Calculated distance to the site's neighbours and density of states near the Fermi level for 8 point defects in crystals that contain cobalt. Method: PBE. Code: VASP.

| crystal | crystal structure | defect | mean distance to neighbours (Å) | DOS within 0.4 eV of the Fermi level (states/eV per atom) |
|---|---|---|---|---|
| Co3NiSi8 | Pmmm | Cu-doped, cell of 24 atoms | 2.396 | 0.21 |
| TiCoNiSi6 | P3m1 | 4.17% Ga | 2.576 | 0.32 |
| CoNi4Si10 | I4/mmm | 10% As | 2.636 | 0.32 |
| MnCo2Ge | Heusler | 12.5% Ni | 2.502 | 0.45 |
| Al4CoRu | R-3m | 25% Ge | 2.448 | 0.52 |
| ScCo3B2 | P6/mmm | 8.33% C | 1.971 | 0.56 |
| Ti2TaCo9 | P4/mmm | 11.1% Al | 2.626 | 1.01 |
| FeCo3Ni3Pt | P4mm | 16.7% Cu, −1.5% biaxial strain in the (001) plane | 2.521 | 1.09 |

Largest value of density of states near the Fermi level is for FeCo3Ni3Pt with 16.7% Cu (1.09 states/eV per atom). Smallest is for Cu-doped Co3NiSi8 (0.21 states/eV per atom). In this table, distance to the site's neighbours does not track density of states near the Fermi level in any visible way. Average density of states near the Fermi level: 0.28 states/eV per atom over the 3 crystals that contain silicon, 0.73 states/eV per atom over all others.